The table below lists the band gaps of 10 crystals of space group Pm, as calculated with rVV10 in Quantum ESPRESSO 7.5. The crystal structures had been relaxed beforehand with another method, r2SCAN. Note the difference in kind: the mean atomic mass comes from the formula, not from the calculations.

```
crystal      mean atomic mass (u)  band gap (eV)
Zn4SeS3                      54.6           1.64
Mg3Zn2CdO6                   34.3           1.12
ScGaIn2N4                    50.0           0.87
Cd4SeS3                      78.1           0.67
AlGaIn2N4                    47.8           0.58
YGaIn2N4                     55.5           0.55
ZrHfTaSi                    119.7           0.00
Hg4SeS3                     122.2           0.00
ZrHfSiGe                     92.6           0.00
Nb2Mo2Se3S3                  71.1           0.00
```

By and large, the mean atomic mass falls as the band gap rises in this table, so that a larger band gap usually means a lower mean atomic mass. The tendency has exceptions. One is Zn4SeS3, which has a larger band gap than AlGaIn2N4 (1.64 eV against 0.58 eV) but a mean atomic mass of 54.6 u, higher than the 47.8 u of AlGaIn2N4. Along Zn4SeS3 1.64 eV, Cd4SeS3 0.67 eV, Hg4SeS3 0.00 eV, where one element moves down its group while the rest stay the same, the band gap decreases step by step.